Table of films with (001) faces with their work function and density of states near the Fermi level

Below you'll find work function and density of states near the Fermi level for 9 films with (001) faces. These are calculated values (PBEsol, run in GPAW).

| crystal | crystal structure | film | work function (eV) | DOS within 0.2 eV of the Fermi level (states/eV per atom) |
|---|---|---|---|---|
| Ni2SiGe(001) | P2_1 | 9.2 Å | 4.62 | 0.314 |
| Hf3Ti2Si10(001) | – | 9 Å, Ti at the surface | 4.62 | 0.382 |
| Ti2NbN3(001) | Immm | 13.6 Å | 3.49 | 0.419 |
| Mn3Cd2S5(001) | – | 12 Å, Cd at the surface | 3.11 | 0.432 |
| ReSi(001) | P2_13 | 4.8 Å | 4.89 | 0.696 |
| Ni4Mo(001) | I4/m | 7.0 Å | 4.84 | 1.017 |
| Co(001) | – | 9 Å, Co at the surface | 4.81 | 1.164 |
| FeCo(001) | Cmme | 7.9 Å | 4.97 | 1.354 |
| CoRh(001) | P2/m | 12.6 Å | 5.12 | 1.544 |

- Broadly, the crystals with a larger work function are the ones with a higher density of states near the Fermi level, though there are exceptions.
- It doesn't hold for Ni2SiGe(001) and Mn3Cd2S5(001). With 4.62 eV against 3.11 eV, Ni2SiGe(001) has the larger work function of the two, yet its density of states near the Fermi level (0.314 states/eV per atom) is lower than that of Mn3Cd2S5(001) (0.432 states/eV per atom).
- ReSi(001) and FeCo(001) have nearly the same work function (4.89 eV and 4.97 eV), but clearly different values of density of states near the Fermi level: 0.696 states/eV per atom and 1.354 states/eV per atom.